### Computed Fermi velocities for crystals that contain nickel

Calculations with PBEsol in SIESTA give the Fermi velocities of 10 crystals that contain nickel, collected in the table. The crystal structures were relaxed beforehand with PBE. Unlike the other columns, the mean atomic mass comes directly from the formula, not from the calculations.

| crystal | mean atomic mass (u) | mean Fermi velocity (×10⁵ m/s) |
|---|---|---|
| FeNi3 (I4/mmm) | 57.98 | 2.4 |
| FeNiPt (I4mm) | 103.21 | 3.0 |
| FeCoNi2 (P4/mmm) | 58.04 | 3.0 |
| NiPt (CsCl type) | 126.89 | 3.1 |
| NiCu (WC type) | 61.12 | 3.2 |
| MnNiTeSe (P3m1) | 80.05 | 3.9 |
| FeNiPt (P3m1) | 103.21 | 4.0 |
| CoNiAs2 (P-3m1) | 66.87 | 4.3 |
| NiCu3 (Pmmm) | 62.33 | 4.8 |
| MnNiSb (half-Heusler) | 78.46 | 7.9 |

The highest Fermi velocity belongs to MnNiSb (7.9 ×10⁵ m/s), the lowest to FeNi3 (2.4 ×10⁵ m/s). The data give no clear link between the Fermi velocity and the mean atomic mass. Crystals that contain iron, 4 in number, average 3.1 ×10⁵ m/s in Fermi velocity, while the rest average 4.5 ×10⁵ m/s.